The table lists the maximum atomic spin moment, mean nearest-neighbour distance and formation energy of 9 crystals of space group Pmm2, as calculated with rVV10 in the unnamed code.

```
crystal        max. spin moment of an atom (μB)  mean nearest-neighbour distance (Å)  formation energy (eV/atom)
TaFePb2O6                                 3.175                                 2.09                      −1.952
CrGaS2Br2                                 2.657                                 2.48                      −0.859
CrCoS2Br2                                 2.571                                 2.38                      −0.732
TiCrBr2O2                                 2.567                                 2.18                      −1.972
TiCrCl2O2                                 2.513                                 2.13                      −2.117
Cr3InCl4O4                                2.419                                 2.15                      −1.681
TiAl2GaSb2As2                             0.807                                 2.60                      −0.166
TiGaS2Br2                                 0.644                                 2.53                      −1.130
TiReMo2Te8                                0.180                                 2.76                      −0.148
```

The largest maximum atomic spin moment in the table is found for TaFePb2O6 (3.175 μB), the smallest for TiReMo2Te8 (0.180 μB). Where the maximum atomic spin moment is larger, the mean nearest-neighbour distance is, as a rule, smaller. This tendency is not followed by CrGaS2Br2 and TiCrCl2O2. Although CrGaS2Br2 has the larger maximum atomic spin moment (2.657 μB against 2.513 μB), its mean nearest-neighbour distance is larger (2.48 Å against 2.13 Å).